Crystals that contain iron and their net spin moments per atom

We ran AM05 calculations in SIESTA 5.4.2 on 6 crystals that contain iron, and what you see in the table are the resulting net spin moments per atom. One thing to keep in mind: the structures were relaxed beforehand with a different method, PBE. You get the mean atomic mass straight from the formula, so it isn't a calculated result.

| crystal | structure | net moment per atom (μB) | mean atomic mass (u) |
|---|---|---|---|
| FeCuRh2F12 | P-1 | 0.44 | 34.57 |
| GeFe2O4 | spinel | 1.14 | 35.47 |
| FeNiO2 | P3m1 | 1.46 | 36.63 |
| Fe5Ni4Pt | Pmmm | 1.64 | 70.91 |
| Fe7Sn4 | P-6m2 | 1.41 | 78.70 |
| FePd | P4/mmm | 1.66 | 81.13 |

The net spin moment per atom spans from 0.44 μB for FeCuRh2F12 up to 1.66 μB for FePd. If you sort by net spin moment per atom, you'll see that the mean atomic mass mostly goes up along with it, so a larger net spin moment per atom tends to come with a higher mean atomic mass. Against the trend, FeNiO2 has a larger net spin moment per atom than Fe7Sn4, 1.46 μB against 1.41 μB, and a mean atomic mass that is lower, 36.63 u against 78.70 u.